So what we're looking at is elastic constant C11 and density for 8 crystals of two elements, all calculated with r2SCAN+D3(BJ)-ATM in the unnamed code.

| crystal | structure | C11 (GPa) | density (g/cm³) |
|---|---|---|---|
| Al2O3 | R-3c | 506 | 4.0 |
| ZrC | rock salt | 483 | 6.6 |
| IrO2 | rutile | 341 | 11.7 |
| AlAs | wurtzite | 142 | 3.7 |
| InP | zinc blende | 100 | 4.8 |
| ZnCl2 | R-3m | 83 | 3.6 |
| GaTe | P6_3/mmc | 80 | 5.3 |
| InSb | zinc blende | 66 | 5.7 |

So here the density doesn't follow the elastic constant C11 in any obvious way. The density spans from 3.6 g/cm³ for ZnCl2 up to 11.7 g/cm³ for IrO2.